For 11 crystals of space group I-4m2, the table gives the formation energy, volume per atom, density of states near the Fermi level and maximum atomic spin moment as calculated with r2SCAN in VASP.

\begin{tabular}{lrrrr}
\hline
crystal & formation energy (eV/atom) & volume per atom (Å³) & DOS within 0.2 eV of the Fermi level (states/eV per atom) & max. spin moment of an atom (μB) \\
\hline
SrMnAgAs2 & -0.687 & 22.236 & 0.26 & 4.064 \\
SrMnAuAs2 & -0.721 & 22.055 & 0.26 & 4.086 \\
SrMnCuAs2 & -0.768 & 20.628 & 0.23 & 3.904 \\
CoNi2Pt3Si3 & -0.145 & 14.402 & 0.68 & 1.297 \\
CoNi2Ru3Si3 & 0.023 & 13.715 & 0.98 & 1.432 \\
TiTaO4 & -3.130 & 12.551 & 0.38 & 0.677 \\
CdCo4O5 & -1.115 & 12.529 & 0.24 & 2.632 \\
TiNbO4 & -3.068 & 12.402 & 0.42 & 0.506 \\
NbVO4 & -2.810 & 12.159 & 0.34 & 1.813 \\
Zn4CuO5 & -1.413 & 11.770 & 0.21 & 0.606 \\
TiVO4 & -2.965 & 11.091 & 0.53 & 1.047 \\
\hline
\end{tabular}

In most cases, a crystal with a larger maximum atomic spin moment also has a larger volume per atom. CdCo4O5 goes against this tendency. Its maximum atomic spin moment is larger than that of CoNi2Pt3Si3 (2.632 μB against 1.297 μB), yet its volume per atom, 12.529 Å³, is smaller than the 14.402 Å³ of CoNi2Pt3Si3. A mean maximum atomic spin moment of 4.018 μB is found for the 3 crystals that contain strontium, and one of 1.251 μB for the others.